**Calculated density of states near the Fermi level and maximum atomic spin moment for films that contain rhodium**

The table lists density of states near the Fermi level and maximum atomic spin moment for 14 films that contain rhodium, calculated with PBEsol in FLEUR. The crystal structures were relaxed beforehand with PBE.

| crystal | crystal structure | film | DOS within 0.2 eV of the Fermi level (states/eV per atom) | max. spin moment of an atom (μB) |
|---|---|---|---|---|
| FeRh(110) | – | 11 Å, Fe at the surface | 0.87 | 3.2 |
| Mg2Fe3Rh5(110) | – | 11 Å, Mg at the surface | 0.64 | 3.2 |
| In2Fe3Rh5(110) | – | 11 Å, In at the surface | 0.69 | 3.2 |
| Zr2Fe3Rh5(110) | – | 11 Å, Zr at the surface | 1.03 | 3.1 |
| FeRh2(001) | – | 12 Å, Fe at the surface | 1.55 | 3.0 |
| CoRh2(11-20) | – | 8 Å, Co at the surface | 1.90 | 2.1 |
| CoRh(11-20) | WC type | 9.3 Å | 1.32 | 2.1 |
| Co2Rh(10-10) | CdI2 type | 11.3 Å | 1.31 | 2.0 |
| NiPdRh(0001) | – | 14 Å, Ni at the surface | 2.04 | 0.9 |
| NiPtRh(0001) | – | 14 Å, Ni at the surface | 2.01 | 0.9 |
| NiRh2(001) | – | 12 Å, Ni at the surface | 1.67 | 0.7 |
| PtRh(111) | – | 9 Å, Rh at the surface | 2.08 | 0.6 |
| CuRh(11-20) | WC type | 8.0 Å | 1.35 | 0.0 |
| PdPtRh(0001) | – | 14 Å, Pt at the surface | 2.03 | 0.0 |

In general, where the density of states near the Fermi level is higher, the maximum atomic spin moment is smaller. NiPdRh(0001) and CuRh(11-20) deviate from this tendency. NiPdRh(0001) has the higher density of states near the Fermi level of the two (2.04 states/eV per atom against 1.35 states/eV per atom), yet its maximum atomic spin moment is larger than that of CuRh(11-20) (0.9 μB against 0.0 μB). Another exception occurs for FeRh2(001) relative to Co2Rh(10-10). Density of states near the Fermi level: 1.55 states/eV per atom for FeRh2(001), 1.31 states/eV per atom for Co2Rh(10-10), so the density of states near the Fermi level of FeRh2(001) is higher. Maximum atomic spin moment: 3.0 μB for FeRh2(001), 2.0 μB for Co2Rh(10-10), so the maximum atomic spin moment of FeRh2(001) is larger. Mean maximum atomic spin moment: 3.1 μB for the 5 crystals that contain iron, 1.0 μB for the remaining crystals.